Crystals that contain scandium compared by density, band gap, volume per atom and density of states near the Fermi level

Each row of the table belongs to one of 12 crystals that contain scandium and shows its density, band gap, volume per atom and density of states near the Fermi level, as GPAW calculates them with PBE+D3(BJ).

```
crystal             density (g/cm³)  band gap (eV)  volume per atom (Å³)  DOS within 0.2 eV of the Fermi level (states/eV per atom)
ScNbSe4 (P-6m2)               5.681          0.000                 22.10                                                        1.0
ScSe (wurtzite)               3.979          0.000                 25.86                                                        1.7
ScNbP2Cl2 (P-6m2)             3.986          0.000                 18.80                                                        0.6
ScNbS4 (P-6m2)                3.823          0.000                 19.26                                                        0.6
ScNbSe4 (P2/m)                5.671          0.000                 22.14                                                        0.2
ScNbS4 (P2/m)                 3.729          0.000                 19.75                                                        0.1
ScNbAs2Cl2 (P-6m2)            5.008          0.000                 19.82                                                        0.6
ScPTe2Se2 (P-6m2)             5.742          0.000                 23.57                                                        0.6
ScNbTe2Se2 (P-6m2)            6.197          0.000                 24.61                                                        1.0
ScVTe4 (P-6m2)                6.462          0.000                 25.97                                                        0.5
ScNbSb2Cl2 (P-6m2)            5.673          0.000                 22.07                                                        0.8
ScTl2AsP2 (P-6m2)             5.863          0.000                 27.88                                                        0.3
```

The density ranges from 3.729 g/cm³ for ScNbS4 (P2/m) to 6.462 g/cm³ for ScVTe4. As a rule, the density is higher where the volume per atom is larger. The tendency does not hold for ScSe and ScNbSe4 (P-6m2). Although ScSe has a larger volume per atom (25.86 Å³ against 22.10 Å³), its density is lower than that of ScNbSe4 (P-6m2) (3.979 g/cm³ against 5.681 g/cm³). Another exception comes from ScNbS4 (P2/m) and ScNbP2Cl2. The volume per atom of ScNbS4 (P2/m) is larger (19.75 Å³ versus 18.80 Å³), yet ScNbS4 (P2/m) has a lower density than ScNbP2Cl2, with 3.729 g/cm³ compared with 3.986 g/cm³. Density equals the mean atomic mass divided by the volume per atom. With the mass in u and the volume in Å³, multiplying by 1.6605 gives the density in g/cm³. ScSe and ScVTe4 have nearly the same volume per atom (25.86 Å³ and 25.97 Å³) but clearly different densities (3.979 g/cm³ and 6.462 g/cm³). When one element moves down its group and the rest stays the same, the density increases each time: ScNbP2Cl2 3.986 g/cm³, ScNbAs2Cl2 5.008 g/cm³, ScNbSb2Cl2 5.673 g/cm³. The mean density is 6.134 g/cm³ among the 3 crystals that contain tellurium, compared with 4.824 g/cm³ among the others.

As a rule, PBE+D3(BJ) underestimates band gaps relative to measurement.